# The maximum zone-centre phonon frequency without LO shift and band gap of crystals of two elements

For 10 crystals of two elements, the maximum zone-centre phonon frequency without LO shift and band gap come from calculations with r2SCAN+D3(BJ) in VASP 6.6.1. The table collects them.

```json
[
  {"crystal": "CuN2 (fluorite)", "max. phonon at Γ, no LO shift (cm⁻¹)": 349.5, "band gap (eV)": 0.000},
  {"crystal": "HfTe2 (CdI2 type)", "max. phonon at Γ, no LO shift (cm⁻¹)": 182.2, "band gap (eV)": 0.000},
  {"crystal": "In2Te3 (Cmc2_1)", "max. phonon at Γ, no LO shift (cm⁻¹)": 190.8, "band gap (eV)": 0.475},
  {"crystal": "ZrSe2 (CdI2 type)", "max. phonon at Γ, no LO shift (cm⁻¹)": 252.9, "band gap (eV)": 0.597},
  {"crystal": "BAs (zinc blende)", "max. phonon at Γ, no LO shift (cm⁻¹)": 708.0, "band gap (eV)": 1.363},
  {"crystal": "ZrS3 (P2_1/m)", "max. phonon at Γ, no LO shift (cm⁻¹)": 542.6, "band gap (eV)": 1.451},
  {"crystal": "AlSe (P-6m2)", "max. phonon at Γ, no LO shift (cm⁻¹)": 465.2, "band gap (eV)": 1.541},
  {"crystal": "V2O5 (P2_1/m)", "max. phonon at Γ, no LO shift (cm⁻¹)": 1125.2, "band gap (eV)": 1.758},
  {"crystal": "H4C5 (P2_1/c)", "max. phonon at Γ, no LO shift (cm⁻¹)": 3182.9, "band gap (eV)": 3.214},
  {"crystal": "BeI2 (Ibam)", "max. phonon at Γ, no LO shift (cm⁻¹)": 499.5, "band gap (eV)": 4.273}
]
```

In general, a larger band gap goes with a higher maximum zone-centre phonon frequency without LO shift. AlSe and BAs go against this. AlSe has a larger band gap (1.541 eV against 1.363 eV), yet its maximum zone-centre phonon frequency without LO shift is lower (465.2 cm⁻¹ against 708.0 cm⁻¹). Likewise, BeI2 and V2O5 run against the tendency. For BeI2, the band gap is 4.273 eV and the maximum zone-centre phonon frequency without LO shift is 499.5 cm⁻¹. For V2O5, the values are 1.758 eV and 1125.2 cm⁻¹. So BeI2 has the larger band gap but the lower maximum zone-centre phonon frequency without LO shift.